# Data for crystals that contain silicon: formation energy and mean nearest-neighbour distance

The 16 crystals that contain silicon below are listed with their formation energy and mean nearest-neighbour distance, computed by PET-MAD-S 1.6 in UPET 0.3.1. Mean atomic masses are derived from the formulas, not from the calculations.

| crystal | formation energy (eV/atom) | mean atomic mass (u) | mean nearest-neighbour distance (Å) |
|---|---|---|---|
| HfSi (P6_3/mmc) | -0.16 | 103 | 2.618 |
| Cu2HgSiTe4 (I-4) | -0.14 | 108 | 2.602 |
| Ti2Si3Ge (C2) | -0.48 | 42 | 2.544 |
| TiTa2MoSi8 (Pmm2) | -0.33 | 61 | 2.500 |
| TiPt3Si3Ge (Pm) | -0.56 | 99 | 2.473 |
| Ti2PtMoSi4 (Pm) | -0.49 | 62 | 2.466 |
| TiVSi4 (C2/m) | -0.43 | 35 | 2.448 |
| Si3Ge4Sn (I2_12_12_1) | 0.04 | 62 | 2.438 |
| SiGe3 (P-3m1) | 0.01 | 61 | 2.420 |
| SiGe2 (C2/c) | 0.00 | 58 | 2.391 |
| Hf4SiC3 (P6_3/mmc) | -1.02 | 97 | 2.335 |
| ZnSiP2 (I-42d) | -0.41 | 39 | 2.284 |
| Ti2SiN (P6_3/mmc) | -1.33 | 34 | 2.231 |
| Ti3SiC2 (P6_3/mmc) | -0.97 | 33 | 2.210 |
| Si2GeSnC2 (Imm2) | 0.23 | 45 | 2.051 |
| SiC (zinc blende) | -0.34 | 20 | 1.887 |

A larger mean nearest-neighbour distance mostly goes with a higher mean atomic mass in these crystals. Counter to this, Ti2Si3Ge combines a larger mean nearest-neighbour distance than Hf4SiC3 (2.544 Å against 2.335 Å) with a lower mean atomic mass (42 u against 97 u).